## Crystals that contain gallium: effective hole mass and band gap

This page collects 11 crystals that contain gallium together with their effective hole mass and band gap, which we calculated with PBEsol using PySCF.

```
crystal	hole mass (mₑ)	band gap (eV)
YScGaN3 (P3m1)	0.62	0.71
Al10GaInN12 (C2/m)	0.73	3.29
ScGaN2 (P3m1)	2.27	2.13
Al2GaSbAs2 (I-4m2)	0.15	0.89
Al3GaSbAs3 (R3m)	0.16	0.53
LiGaC (half-Heusler)	0.25	1.06
GaN (wurtzite)	0.43	1.82
AlGaPN (Pmc2_1)	0.39	0.67
GaBSbP (P3m1)	0.23	0.54
Al2GaBP2N2 (Pm)	0.38	0.76
Al3GaSb2As2 (Cmm2)	0.14	0.33
```

ScGaN2 shows the largest effective hole mass in this set, 2.27 mₑ, and Al3GaSb2As2 the smallest, 0.14 mₑ. There is a general tendency for the effective hole mass to be larger in crystals whose band gap is larger, with some exceptions.

Al2GaSbAs2 and AlGaPN break the pattern: Al2GaSbAs2 has the larger band gap of the two (0.89 eV versus 0.67 eV), and still its effective hole mass (0.15 mₑ) is smaller than that of AlGaPN (0.39 mₑ). The same happens with LiGaC and YScGaN3: although the band gap of LiGaC is larger (1.06 eV compared with 0.71 eV), the effective hole mass of LiGaC is smaller, at 0.25 mₑ against 0.62 mₑ for YScGaN3. The 6 crystals that contain nitrogen have a mean effective hole mass of 0.80 mₑ, while the others average 0.19 mₑ.